The density, volume per atom and formation energy of 11 crystals of three elements were calculated with PET-OMat-S, using UPET, and are given in the table. The mean atomic mass column comes from the formula, not from the calculations.

```
crystal           density (g/cm³)  volume per atom (Å³)  formation energy (eV/atom)  mean atomic mass (u)
Ge7Sn8C (F-43m)              5.43                 28.12                       0.201                    92
TaSi2Ge3 (P3m1)              5.53                 22.76                       0.407                    76
Ni5AuSn6 (R-3)               9.04                 18.40                      -0.234                   100
Ti2CuIr (P4/mmm)             9.91                 14.72                      -0.485                    88
ScCoSi (Pnma)                5.00                 14.62                      -0.841                    44
Ni3SeS (P3)                  6.68                 14.28                      -0.298                    57
Nb4Ni3P8 (P-4m2)             6.24                 14.12                      -0.631                    53
FeMoSi2 (P2_1)               6.67                 12.95                      -0.339                    52
Nb2Si3C5 (R3m)               4.55                 12.04                       0.001                    33
Zr3Hf2N5 (C2/m)              9.74                 11.95                      -1.822                    70
AlB2N3 (P3m1)                3.34                  7.51                      -0.970                    15
```

Density tends to be higher where mean atomic mass is higher. One exception: the mean atomic mass of Ge7Sn8C is higher than that of Ni3SeS, 92 u against 57 u, yet its density, 5.43 g/cm³, is lower than 6.68 g/cm³. Ge7Sn8C has the heavier atoms but is less dense than Ni3SeS, because its atoms take up more room (28.12 Å³ per atom against 14.28 Å³).